The table lists the Debye temperature and formation energy of 15 crystals that contain antimony, as calculated with PBEsol in CP2K. The column of mean atomic masses is taken from the formulas and does not stem from the calculations.

```
crystal        structure  elastic Debye temperature (K)  formation energy (eV/atom)  mean atomic mass (u)
La4Bi3Sb           Pm-3m                          196.1                      −1.091                 163.0
Bi2SbTe3           P-3m1                          149.8                      −0.056                 153.8
La4BiSb3           Pm-3m                          214.7                      −1.190                 141.2
BiSb6As              R3m                          199.5                       0.027                 126.8
LuNiSb      half-Heusler                          317.3                      −0.863                 118.5
CaRu4Sb12           Im-3                          267.8                      −0.198                 112.1
In4Sb3P            P-43m                          206.6                      −0.074                 106.9
BaSr3Sb2O           I4mm                          237.8                      −1.607                  94.2
VFeSb       half-Heusler                          364.7                      −0.129                  76.2
AlSb         zinc blende                          281.9                      −0.121                  74.4
Li2InSbSe4         I-4m2                          282.3                      −0.692                  70.8
SnSbClO2            Cmcm                          273.8                      −1.250                  61.6
Al4SbAs3           I-42m                          348.1                      −0.329                  56.8
Al4SbAs3           P-43m                          348.1                      −0.319                  56.8
SnSb2O6            P-31m                          362.2                      −1.190                  50.9
```

The Debye temperature ranges from 149.8 K for Bi2SbTe3 to 364.7 K for VFeSb. Crystals with a higher mean atomic mass tend to have a lower Debye temperature.

An exception is formed by LuNiSb and BaSr3Sb2O: the mean atomic mass of LuNiSb (118.5 u) is higher than that of BaSr3Sb2O (94.2 u), yet its Debye temperature (317.3 K) is higher than that of BaSr3Sb2O (237.8 K). For the 4 crystals that contain bismuth, the Debye temperature averages 190.0 K, whereas the remaining crystals average 299.1 K.